**Worked example: mean nearest-neighbour distance and formation energy of crystals that contain cadmium**

The following table contains calculated values of mean nearest-neighbour distance and formation energy for 8 crystals that contain cadmium. The calculations were carried out in VASP 6.6.1 with r2SCAN.

<table>
<tr><th>crystal</th><th>structure</th><th>mean nearest-neighbour distance (Å)</th><th>formation energy (eV/atom)</th></tr>
<tr><td>Zn3CdO4</td><td>Pm-3m</td><td>2.21</td><td>-1.3788</td></tr>
<tr><td>Cd3Se2S</td><td>I-4m2</td><td>2.61</td><td>-0.7621</td></tr>
<tr><td>In2CdGeBi4</td><td>I-42m</td><td>2.82</td><td>0.0306</td></tr>
<tr><td>Cd5Te3Se2</td><td>C2/m</td><td>2.87</td><td>-0.4775</td></tr>
<tr><td>Ga2CdSe4</td><td>I-4</td><td>2.46</td><td>-0.7452</td></tr>
<tr><td>ZnCdSn2As4</td><td>I-4</td><td>2.54</td><td>-0.2322</td></tr>
<tr><td>Ca2CdGeO5</td><td>Pmm2</td><td>1.98</td><td>-2.1699</td></tr>
<tr><td>CdWPb2O6</td><td>Imm2</td><td>2.04</td><td>-1.7423</td></tr>
</table>

For In2CdGeBi4, the formation energy is highest in the table, at 0.0306 eV/atom. For Ca2CdGeO5, it is lowest, at -2.1699 eV/atom. It can be seen that formation energy and mean nearest-neighbour distance mostly rise together: the crystals with a higher formation energy usually have a larger mean nearest-neighbour distance.

The trend does not hold everywhere. Compared with Cd5Te3Se2, In2CdGeBi4 has a higher formation energy (0.0306 eV/atom against -0.4775 eV/atom), but its mean nearest-neighbour distance is smaller (2.82 Å against 2.87 Å). For the 3 crystals that contain oxygen, the formation energy averages -1.7637 eV/atom. The remaining crystals average -0.4373 eV/atom.

It should be kept in mind that such calculations cannot tell whether every crystal listed here can actually be made. Some are known only from calculations.